Below are 11 crystals that contain nickel with their elastic constant C11, longitudinal speed of sound, shear modulus and density, as calculated using SevenNet with SevenNet-l3i5.

```
crystal,structure,C11 (GPa),longitudinal speed of sound (km/s),shear modulus (GPa),density (g/cm³)
Ni4Ir5,I4/mmm,410,4.79,104,16.853
NiCuIrRu,P4mm,403,5.13,82,13.305
CoNiPtRu3,P4mm,386,5.08,72,12.749
Ni3Pt,Cu3Au type,279,4.98,77,12.681
FeCoNi3Pd3,P-4m2,183,4.56,57,9.862
ZrNi4Pd,F-43m,264,5.50,69,9.156
MnFeCo3Ni3,P-4m2,259,5.97,87,8.744
Ni2CuSn3,R-3c,117,3.86,20,8.306
NiAs3,Im-3,164,4.73,34,6.398
CoNiIrSi6,I4mm,209,5.76,34,6.378
V6NiSi,Pm-3,249,6.35,56,6.369
```

Elastic constant C11 ranges from 117 GPa for Ni2CuSn3 up to 410 GPa for Ni4Ir5. As a general tendency, a higher elastic constant C11 goes with a higher shear modulus in this table. Against the tendency, CoNiPtRu3 shows a higher elastic constant C11 than MnFeCo3Ni3 (386 GPa vs. 259 GPa), while its shear modulus is lower (72 GPa vs. 87 GPa). Averaged over the 3 crystals that contain iridium, the elastic constant C11 is 341 GPa, against 238 GPa for the rest.